Films that contain phosphorus: mean nearest-neighbour distance and band gap

The table lists the mean nearest-neighbour distance and band gap of 10 films that contain phosphorus, calculated with r2SCAN in VASP 6.6.1.

```
crystal           crystal structure    film  mean nearest-neighbour distance (Å)  band gap (eV)
CuPN2(110)                    I-42d   4.6 Å                               1.6724          1.620
B5Sb2AsP2(11-20)                R3m   5.2 Å                               1.9951          0.000
NbP2(100)                      C2/m   3.9 Å                               2.2976          0.000
Al3GaInP5(11-20)                R3m   7.8 Å                               2.3484          1.690
TaNbP2(010)                    Imm2   6.7 Å                               2.4446          0.000
NbP(110)                     I4_1md   7.0 Å                               2.4583          0.000
CaZn2P2(11-20)                P-3m1   8.0 Å                               2.4733          1.607
AlP(10-10)                NiAs type  12.4 Å                               2.4789          0.000
Mg2PCl(11-20)                 P-6m2   6.7 Å                               2.5314          2.081
CaCd2P2(11-20)                P-3m1   8.6 Å                               2.6590          1.086
```

Within this set, mean nearest-neighbour distance and band gap appear unrelated. Compare NbP(110) and CaZn2P2(11-20). Their mean nearest-neighbour distances are close, 2.4583 Å and 2.4733 Å, yet their band gaps are 0.000 eV and 1.607 eV. Averaged over the 3 entries that contain niobium, the band gap is 0.000 eV. For the rest it is 1.155 eV.